Defect formation energy and outward shift of the neighbours for a set of point defects in crystals that contain magnesium

For 18 point defects in crystals that contain magnesium, the defect formation energy and outward shift of the neighbours were calculated with MACE-MPA-0 using MACE and are given below.

```
crystal	crystal structure	defect	defect formation energy (eV)	mean outward shift of neighbours (Å)
Mg2P2O7	C2/m	O vacancy (site 2 of 3), cell of 32 atoms	4.142	-0.457
MgAl2O4	spinel	Al vacancy, cell of 27 atoms	12.411	0.195
Mg2VGaP4	I-4	Ga vacancy, cell of 31 atoms	2.139	-0.746
Mg2BeSeS2	P3m1	Mg-on-Be antisite, cell of 24 atoms	-1.528	0.212
MgIn4CdO8	F-43m	Mg-on-In antisite, cell of 28 atoms	-1.313	-0.039
MgF2	P4_2/mnm	F vacancy, −2.4% biaxial strain in the (001) plane, cell of 23 atoms	0.206	0.185
Mg3Cd3Se2S4	Cm	Cd-on-Mg antisite (next to 5 S and 1 Se), cell of 36 atoms	1.714	0.063
Mg2Cd3O5	C2/m	O vacancy (next to 2 Cd and 4 Mg), cell of 29 atoms	4.593	-0.104
MgZn4O5	Cm	Mg-on-Zn antisite (site 1 of 4), cell of 30 atoms	-2.391	-0.019
Mg4SiGeO8	P3m1	Mg vacancy (site 1 of 2), cell of 27 atoms	7.364	0.133
MgCdSiSnO6	R3	Mg vacancy, cell of 69 atoms	6.152	0.138
YMgAg	P-62m	Mg vacancy, cell of 26 atoms	1.371	-0.013
Mg2PCl	P3m1	P vacancy, cell of 35 atoms	3.318	-0.125
Mg4ZnHgSe2S4	Cm	Mg vacancy (site 3 of 4), cell of 23 atoms	4.337	0.275
Mg2ZnHgO4	P4/mmm	Zn-on-Mg antisite, cell of 32 atoms	2.786	0.018
MgZnCdTe3	P3m1	Te vacancy (next to 1 Cd and 3 Zn), cell of 23 atoms	2.619	-0.017
Mg3ZnO4	R-3m	Zn vacancy, cell of 31 atoms	3.565	0.081
MgZn7O8	Amm2	Mg-on-Zn antisite (site 3 of 4), cell of 32 atoms	-2.385	-0.018
```

The defect formation energy shows no clear dependence on the outward shift of the neighbours among these crystals. The defect formation energy ranges from −2.391 eV for the Mg-on-Zn antisite in MgZn4O5 to 12.411 eV for the Al vacancy in MgAl2O4.

The energies listed are for neutral defects, the atoms being exchanged with the pure elements.